# Values of minimum optical phonon frequency, formation energy, maximum zone-centre phonon frequency without LO shift and mean nearest-neighbour distance obtained for crystals that contain rhodium

Calculations with PET-OMat-S in UPET 0.3.1 gave the minimum optical phonon frequency, formation energy, maximum zone-centre phonon frequency without LO shift and mean nearest-neighbour distance of 10 crystals that contain rhodium, which are collected in the table below.

| crystal | structure | min. optical phonon at Γ (cm⁻¹) | formation energy (eV/atom) | max. phonon at Γ, no LO shift (cm⁻¹) | mean nearest-neighbour distance (Å) |
|---|---|---|---|---|---|
| Al5CoRh4 | P4/m | 131.97 | -0.980 | 378.4 | 2.5463 |
| Al3Ni2Rh | P4/mmm | 122.82 | -0.783 | 359.1 | 2.5224 |
| LaYRh6Sn4 | P6/mmm | -66.94 | -0.605 | 271.0 | 2.7725 |
| AlCo2Rh | Immm | 69.17 | -0.314 | 363.9 | 2.4979 |
| Rh3Ge | Cu3Au type | 103.78 | -0.218 | 220.8 | 2.7167 |
| MgRhGe3 | I4mm | 64.41 | -0.203 | 240.6 | 2.5853 |
| ZnRhP2 | R3m | 55.19 | -0.164 | 354.1 | 2.2848 |
| PtRh7 | Fmm2 | 108.17 | 0.038 | 234.6 | 2.7114 |
| RhIr3 | P-6m2 | 78.96 | 0.055 | 214.3 | 2.7216 |
| Rh3Mo7 | P3m1 | -68.42 | 0.135 | 251.0 | 2.7088 |

- The formation energy ranged from -0.980 eV/atom for Al5CoRh4 to 0.135 eV/atom for Rh3Mo7.
- On the whole, where the maximum zone-centre phonon frequency without LO shift was higher, the formation energy was lower.
- One exception was Rh3Mo7, whose maximum zone-centre phonon frequency without LO shift of 251.0 cm⁻¹ was higher than the 220.8 cm⁻¹ of Rh3Ge, while its formation energy, 0.135 eV/atom, was higher than that of Rh3Ge, -0.218 eV/atom.

Where the table gave a phonon frequency below zero, this was to be read as an imaginary frequency, and it showed that the structure was unstable in this form.